This entry collects 8 antimony-doped crystals. For each one I list the substitution energy and maximum gap near the Fermi level, calculated in VASP at the PBEsol level.

| crystal | crystal structure | defect | substitution energy (eV) | max. gap near the Fermi level (eV) |
|---|---|---|---|---|
| SrSiO3 | cubic perovskite | Sb-doped, cell of 40 atoms | 5.605 | 2.078 |
| Ba2TiSnO6 | Fm-3m | Sb-doped, cell of 40 atoms | 6.190 | 1.646 |
| TiCd2SnO6 | R3 | Sb-doped, cell of 40 atoms | 1.081 | 1.451 |
| SnS2 | – | Sb-doped, sheet, cell of 36 atoms | 2.313 | 0.737 |
| CaMg2Bi2 | P-3m1 | Sb-doped, cell of 30 atoms | -0.353 | 0.596 |
| GeSn3O8 | Immm | Sb-doped, cell of 24 atoms | 1.333 | 0.338 |
| Si5Sn | I-4m2 | Sb-doped, cell of 30 atoms | 0.452 | 0.266 |
| Ga5BAs6 | Pmm2 | Sb-doped, cell of 24 atoms | 0.686 | 0.247 |

Crystals with a larger maximum gap near the Fermi level mostly have a higher substitution energy as well, though not in every case. I note Sb-doped CaMg2Bi2 as an exception. Against Sb-doped Ga5BAs6, it has the larger maximum gap near the Fermi level (0.596 eV against 0.247 eV), while its substitution energy is lower (-0.353 eV against 0.686 eV). The 4 crystals that contain oxygen have a mean maximum gap near the Fermi level of 1.378 eV, the others one of 0.462 eV. The maximum gap near the Fermi level of Sb-doped SrSiO3, 2.078 eV, is the largest maximum gap near the Fermi level here, while that of Sb-doped Ga5BAs6, 0.247 eV, is the smallest maximum gap near the Fermi level.